### Computed values for crystals of space group Pm: effective hole mass and minimum direct gap

Here we have 10 crystals of space group Pm. For each one the table gives the effective hole mass and minimum direct gap. These are calculated values, from PBEsol runs in CP2K. A note on structures. These were relaxed with r2SCAN before the calculations here.

| crystal | hole mass (mₑ) | minimum direct gap (eV) |
|---|---|---|
| ZrHfGe2O8 | 2.35 | 3.952 |
| ZrHfTi2O8 | 1.85 | 3.355 |
| La2Lu2N3F3 | 1.10 | 1.896 |
| TaNbV2O10 | 2.38 | 1.890 |
| NaAgH2S2 | 0.82 | 1.508 |
| ZnPb3SeS3 | 0.56 | 1.460 |
| NaCuH2S2 | 0.57 | 1.432 |
| WPbO5 | 1.92 | 1.402 |
| ZnCd3SeS3 | 0.28 | 0.971 |
| ZnAl2SnN4 | 0.54 | 0.946 |

In this set, TaNbV2O10 has the largest effective hole mass: 2.38 mₑ. ZnCd3SeS3 lies at the other end, with 0.28 mₑ. The minimum direct gap and the effective hole mass tend to rise together in this table. A crystal with a larger minimum direct gap will most often have a larger effective hole mass. A few may break the pattern. Not every pair follows the trend. For NaAgH2S2 the minimum direct gap is 1.508 eV and the effective hole mass is 0.82 mₑ. For WPbO5 they are 1.402 eV and 1.92 mₑ. So NaAgH2S2 has the larger minimum direct gap, but its effective hole mass is smaller. Now group the crystals. Take the 4 that contain oxygen. Their effective hole mass averages 2.12 mₑ. For the rest, the average is 0.65 mₑ.

Not all of these crystals may be possible to make. Calculations of this kind do not show it, and some exist only on paper.